This table contains the distance to the site's neighbours, substitution energy and maximum gap near the Fermi level of 14 zinc-doped crystals. All values were obtained from calculations with PBEsol in VASP 6.6.1.

```
crystal      crystal structure                             defect  mean distance to neighbours (Å)  substitution energy (eV)  max. gap near the Fermi level (eV)
Al5InSb6                  C222         Zn-doped, cell of 24 atoms                             2.62                      0.52                               0.953
Ga6As5P                   P3m1         Zn-doped, cell of 36 atoms                             2.40                      0.65                               0.625
P                            –  Zn-doped, sheet, cell of 32 atoms                             2.28                      1.27                               1.298
BN                           –  Zn-doped, sheet, cell of 32 atoms                             1.83                      6.50                               3.645
Ag2BrCl                   P3m1         Zn-doped, cell of 36 atoms                             2.37                      0.10                               0.858
AlCuO2                    R-3m         Zn-doped, cell of 28 atoms                             1.98                      0.63                               1.072
VCu3Se4                  P-43m         Zn-doped, cell of 32 atoms                             2.43                      0.27                               0.565
LiAl4Cu3O8                  C2         Zn-doped, cell of 32 atoms                             1.99                      4.05                               1.148
AlGa2P3                   P3m1         Zn-doped, cell of 24 atoms                             2.34                      1.00                               1.342
AgBr                 rock salt         Zn-doped, cell of 32 atoms                             2.74                      0.25                               0.312
GaAlSb2                    R3m         Zn-doped, cell of 28 atoms                             2.60                      0.51                               0.240
ScGa2InO6                   R3         Zn-doped, cell of 40 atoms                             2.16                      2.25                               2.945
Al2Ga3As2P3                R3m         Zn-doped, cell of 30 atoms                             2.41                      0.77                               0.877
AlGaAg2Te4                 I-4         Zn-doped, cell of 32 atoms                             2.62                      0.64                               0.629
```

- On the whole, the maximum gap near the Fermi level is smaller where the distance to the site's neighbours is larger.
- The tendency does not hold for Zn-doped Al5InSb6 and Zn-doped Ga6As5P. The distance to the site's neighbours is 2.62 Å for Zn-doped Al5InSb6 and 2.40 Å for Zn-doped Ga6As5P, but the maximum gap near the Fermi level of Zn-doped Al5InSb6, 0.953 eV, is larger than the 0.625 eV of Zn-doped Ga6As5P.
- Among these crystals, the distance to the site's neighbours is largest for Zn-doped AgBr (2.74 Å) and smallest for Zn-doped BN (1.83 Å).
- A mean distance to the site's neighbours of 2.04 Å is found for the 3 crystals that contain oxygen, compared with 2.42 Å for the rest of the table.

All defects are neutral, and their energies refer to the exchange of atoms with the pure elements.